## Change in volume per atom and density of states near the Fermi level of point defects in crystals that contain nickel

Below you will find 10 point defects in crystals that contain nickel, each with its change in volume per atom and density of states near the Fermi level as calculated in SIESTA with LDA.

```
crystal      crystal structure                                            defect  change in volume (%)  DOS within 0.4 eV of the Fermi level (states/eV per atom)
Ti3Co2NiSi3               Amm2                                          16.7% In                   4.7                                                        0.7
YNi2Si2                 I4/mmm                                            10% Cu                   0.5                                                        0.5
Al3Ni                    P-6m2                                            25% Cu                   0.9                                                        0.4
AlNi2As                 Pmn2_1   25% Zn, −0.8% biaxial strain in the (001) plane                  −0.8                                                        0.4
Ni3Sn2S2                  R-3m                                            25% As                  −2.0                                                        0.5
NiPt3               Cu3Au type                                          16.7% Zn                  −2.3                                                        1.1
FeCoNiPd                  Pmmm                                            25% Au                   3.9                                                        0.9
NiSi2                 fluorite                        Mn-doped, cell of 24 atoms                  −1.0                                                        0.2
NiSi                     P2_13                                          12.5% Al                   5.9                                                        0.4
Al3NiRu2                  Cmmm  25% Au, +0.75% biaxial strain in the (001) plane                   1.2                                                        0.4
```

The density of states near the Fermi level is highest for NiPt3 with 16.7% Zn (1.1 states/eV per atom) and lowest for Mn-doped NiSi2 (0.2 states/eV per atom). If you sort the crystals by change in volume per atom, the density of states near the Fermi level jumps around without any clear trend.